**Crystals of two elements compared by minimum direct gaps**

The table lists minimum direct gaps for 16 crystals of two elements, calculated with r2SCAN+rVV10 in VASP 6.6.1. Geometries come from an earlier relaxation with LDA. Unlike the other columns, the mean atomic mass is fixed by the formula alone.

```
crystal             minimum direct gap (eV)  mean atomic mass (u)
SiO2 (rutile)                         6.606                  20.0
SiO2 (P4_12_12)                       6.317                  20.0
AlN (NiAs type)                       6.149                  20.5
AlN (wurtzite)                        4.990                  20.5
AlN (zinc blende)                     4.966                  20.5
MgO (P4_2/mnm)                        4.222                  20.2
Ta2O5 (Cmmm)                          3.294                  63.1
TiO2 (I4_1/amd)                       2.955                  26.6
AlN (Pa-3)                            2.932                  20.5
SiGe (zinc blende)                    2.485                  50.4
Si9Ge (R3m)                           1.789                  32.5
Bi2Se3 (Pnma)                         1.202                 131.0
ZnO (P4_2/mnm)                        1.169                  40.7
K2Se3 (Cmc2_1)                        0.999                  63.0
HfSe2 (P4_2/nmc)                      0.453                 112.1
InAs (zinc blende)                    0.253                  94.9
```

Sorting by minimum direct gap roughly reverses the order by mean atomic mass, with lower mean atomic masses mostly among crystals of larger minimum direct gap. The tendency fails for Ta2O5 compared with Si9Ge. Its minimum direct gap is larger (3.294 eV against 1.789 eV), but its mean atomic mass is higher (63.1 u against 32.5 u). The minimum direct gap is largest for SiO2 (rutile) (6.606 eV) and smallest for InAs (0.253 eV).